# Calculated surface energy and mean nearest-neighbour distance for films with (11-20) faces

The values below were calculated, not measured. They cover surface energy and mean nearest-neighbour distance for 8 films with (11-20) faces and were obtained with PET-OMat-S in UPET.

| crystal | crystal structure | film | surface energy (J/m²) | mean nearest-neighbour distance (Å) |
|---|---|---|---|---|
| YAlO3(11-20) | R-3c | 7.9 Å | 1.2 | 1.9451 |
| SrCd2Sb2(11-20) | P-3m1 | 9.6 Å | 0.4 | 2.9756 |
| CaSi2(11-20) | R-3m | 7.7 Å | 0.9 | 2.5591 |
| Si6SnC(11-20) | R3m | 3.8 Å | 0.8 | 2.1542 |
| MgCd2AsP(11-20) | P3m1 | 4.2 Å | 0.4 | 2.6144 |
| ScB2(11-20) | P6/mmm | 9.4 Å | 2.9 | 1.9743 |
| MnCdTe2(11-20) | P-3m1 | 8.5 Å | 0.1 | 2.8631 |
| AlGa2SbP2(11-20) | P3m1 | 6.0 Å | 0.6 | 2.4168 |

A tendency showed between surface energy and mean nearest-neighbour distance: as one rose, the other mostly fell. SrCd2Sb2(11-20) and MnCdTe2(11-20) did not fit the tendency. SrCd2Sb2(11-20) had the higher surface energy, 0.4 J/m² against 0.1 J/m², and still the larger mean nearest-neighbour distance, 2.9756 Å against 2.8631 Å.